For 16 crystals of four elements, we calculated the density of states near the Fermi level and formation energy with PBE in GPAW, and the results are listed in the table.

| crystal | structure | DOS within 0.2 eV of the Fermi level (states/eV per atom) | formation energy (eV/atom) |
|---|---|---|---|
| GaBBi4Sb2 | P3m1 | 0.304 | 0.38 |
| TaSi3SnC3 | Pmm2 | 0.348 | 0.31 |
| Mn2CdFe4Sn | R-3m | 1.288 | 0.29 |
| MnCoNiSn | F-43m | 0.852 | -0.10 |
| WMoSi2Ge2 | P4mm | 0.159 | -0.20 |
| CoNiSiGe | P2_1 | 0.472 | -0.32 |
| HfTa3Si2Ge2 | Pm | 0.573 | -0.32 |
| Nb4ZnPbC2 | P-6m2 | 0.498 | -0.37 |
| MgCu2SnSe4 | C2/m | 0.408 | -0.41 |
| SrGaNi2Si | I4mm | 0.614 | -0.48 |
| ZrTi2Si2Ge | Cmmm | 0.570 | -0.50 |
| CoPt2RuSi4 | Pm | 0.256 | -0.61 |
| Zr3NbSi2Ge2 | Pm | 0.433 | -0.75 |
| HfTiSnN3 | P3m1 | 0.097 | -0.95 |
| SrNbAl2O6 | R32 | 0.502 | -2.57 |
| Ba2TiMoO6 | P4/mmm | 0.272 | -2.72 |

Of all the crystals listed, Mn2CdFe4Sn has the highest density of states near the Fermi level (1.288 states/eV per atom) and HfTiSnN3 the lowest (0.097 states/eV per atom). The density of states near the Fermi level and the formation energy of these crystals do not follow each other in any clear way. The density of states near the Fermi level hardly differs between Nb4ZnPbC2 (0.498 states/eV per atom) and SrNbAl2O6 (0.502 states/eV per atom). The formation energy, on the other hand, does: -0.37 eV/atom against -2.57 eV/atom.